Calculated density of states near the Fermi level and surface energy for films that contain titanium

For 13 films that contain titanium, the density of states near the Fermi level and surface energy were computed at the PBE level in Quantum ESPRESSO and are listed here.

```
crystal           crystal structure    film  DOS within 0.2 eV of the Fermi level (states/eV per atom)  surface energy (J/m²)
TiW2(100)                      Fmmm   7.9 Å                                                       1.00                    3.0
TiNb3C2N2(11-20)              P-6m2   7.6 Å                                                       0.71                    2.9
TiCo2MoSi2(100)              Pmn2_1   7.2 Å                                                       0.98                    2.9
Ti4CN3(11-20)                  R-3m   6.0 Å                                                       0.54                    2.9
Ti2N(100)                    rutile   9.9 Å                                                       1.07                    2.8
ZrTiN2(10-10)                  R-3m   4.5 Å                                                       0.49                    2.5
Ti2SiC(100)                  Pmn2_1   4.5 Å                                                       0.74                    2.3
ZrTiSi2(010)                 P2_1/m   5.6 Å                                                       0.53                    1.8
Ti4NbN5(100)                   I4/m   6.8 Å                                                       0.50                    1.8
TiC(0001)                  P6_3/mmc  17.2 Å                                                       0.15                    1.7
TiAl4Mo(100)                   P2/m   6.1 Å                                                       0.64                    1.7
TiTaSi3Ge(100)                   C2   4.3 Å                                                       0.50                    1.5
Hf2TiN3(001)                 I4/mmm  13.5 Å                                                       0.37                    1.1
```

As a tendency, a higher density of states near the Fermi level went with a higher surface energy in this table. The trend did not hold for TiAl4Mo(100) and ZrTiN2(10-10): TiAl4Mo(100) had the higher density of states near the Fermi level (0.64 states/eV per atom, against 0.49 states/eV per atom for ZrTiN2(10-10)), but its surface energy, 1.7 J/m², was lower than that of ZrTiN2(10-10), 2.5 J/m². We saw the same kind of deviation for Ti2SiC(100) and Ti4CN3(11-20). Here Ti2SiC(100) showed the higher density of states near the Fermi level (0.74 states/eV per atom, compared with 0.54 states/eV per atom for Ti4CN3(11-20)), but the surface energy computed for Ti2SiC(100), 2.3 J/m², was lower than the 2.9 J/m² computed for Ti4CN3(11-20). The highest density of states near the Fermi level in the table was found for Ti2N(100), at 1.07 states/eV per atom. The lowest density of states near the Fermi level was that of TiC(0001), at 0.15 states/eV per atom. Although their densities of states near the Fermi level were close, 0.54 states/eV per atom for Ti4CN3(11-20) and 0.53 states/eV per atom for ZrTiSi2(010), the surface energy differed clearly: 2.9 J/m² against 1.8 J/m².